Here we collect the band gaps of 18 crystals of three elements. The values come from calculations with PBE0, run in the unnamed plane-wave code. These calculations start from structures relaxed beforehand with r2SCAN. The mean atomic mass comes from the chemical formula, not from the calculations.

| crystal | structure | mean atomic mass (u) | band gap (eV) |
|---|---|---|---|
| In5Sb2P3 | R3m | 91 | 0.38 |
| NaNbO3 | R-3 | 33 | 6.43 |
| In3AsP2 | Imm2 | 80 | 1.59 |
| MgBe3O4 | I-42m | 14 | 8.46 |
| MgPbS2 | I4/mcm | 74 | 0.88 |
| ScAlO3 | R-3c | 24 | 6.55 |
| Ca2SnO4 | Imma | 38 | 4.46 |
| Zn2SnO4 | Imma | 45 | 3.53 |
| Cd2SnO4 | Imma | 58 | 2.56 |
| GaInN2 | P3m1 | 53 | 2.09 |
| Zr3TiO8 | Pmmm | 37 | 4.02 |
| Ga2In3As5 | Imm2 | 86 | 1.20 |
| Cs2MnS2 | Ibam | 77 | 3.71 |
| Zn2SiO4 | Pbam | 32 | 5.04 |
| Sc3GaN4 | P4/mmm | 33 | 1.96 |
| NbAlO4 | Cmc2_1 | 31 | 5.33 |
| CdSnO3 | R-3 | 56 | 3.51 |
| GaInP2 | P3m1 | 62 | 2.08 |

MgBe3O4 has the largest band gap in the table, 8.46 eV. In5Sb2P3 has the smallest, 0.38 eV. The mean atomic mass and the band gap tend to move in opposite directions. A higher mean atomic mass usually goes with a smaller band gap. Cs2MnS2 and Sc3GaN4 break the pattern. The mean atomic mass is 77 u for Cs2MnS2 and 33 u for Sc3GaN4. The band gap is 3.71 eV for Cs2MnS2 and 1.96 eV for Sc3GaN4, so that of Cs2MnS2 is larger. Crystals that contain oxygen number 10. On average their band gap is 4.99 eV, against 1.74 eV for the others.